In this example, 12 films that contain aluminium are compared. Their mean nearest-neighbour distance and surface energy were calculated with PET-OMat-S, using UPET.

| crystal | crystal structure | film | mean nearest-neighbour distance (Å) | surface energy (J/m²) |
|---|---|---|---|---|
| AlIn(101) | P4/mmm | 5.1 Å | 3.00 | 0.352 |
| AlSb(110) | zinc blende | 4.4 Å | 2.64 | 0.456 |
| AlCu(110) | P4/mmm | 4.1 Å | 2.61 | 1.194 |
| YMnAl(100) | P4/nmm | 8.4 Å | 2.60 | 1.303 |
| Al5Cu3Ir(010) | Imm2 | 6.5 Å | 2.53 | 1.117 |
| Al2Cu(101) | I4/mcm | 7.6 Å | 2.51 | 1.058 |
| Ga3AlAs4(11-20) | P3m1 | 8.0 Å | 2.46 | 0.520 |
| Al3Ni2(10-10) | P-3m1 | 3.5 Å | 2.39 | 2.103 |
| AlP(110) | zinc blende | 15.5 Å | 2.36 | 0.890 |
| Hf4Al2CN(11-20) | P-3m1 | 8.0 Å | 2.31 | 1.986 |
| AlIn2N3(010) | Imm2 | 5.1 Å | 1.98 | 1.525 |
| AlBN2(010) | Cm | 5.3 Å | 1.53 | 1.694 |

A larger mean nearest-neighbour distance mostly goes with a lower surface energy in this table, but not in every case. Not all crystals follow the trend, as AlCu(110) and Ga3AlAs4(11-20) show. The mean nearest-neighbour distance is larger for AlCu(110) (2.61 Å versus 2.46 Å), but the surface energy of AlCu(110), 1.194 J/m², is higher than that of Ga3AlAs4(11-20), 0.520 J/m².

A second case of this kind is given by YMnAl(100) and AlP(110). The mean nearest-neighbour distance is 2.60 Å for YMnAl(100) and 2.36 Å for AlP(110), so it is larger for YMnAl(100). The surface energy, however, is 1.303 J/m² for YMnAl(100) and 0.890 J/m² for AlP(110), which means that it is higher for YMnAl(100). If AlSb(110) is compared with AlCu(110), almost equal values of mean nearest-neighbour distance are found, 2.64 Å and 2.61 Å. The surface energy is clearly different, though: 0.456 J/m² and 1.194 J/m². Of all crystals in the table, AlIn(101) has the largest mean nearest-neighbour distance, 3.00 Å, while AlBN2(010) has the smallest mean nearest-neighbour distance, 1.53 Å.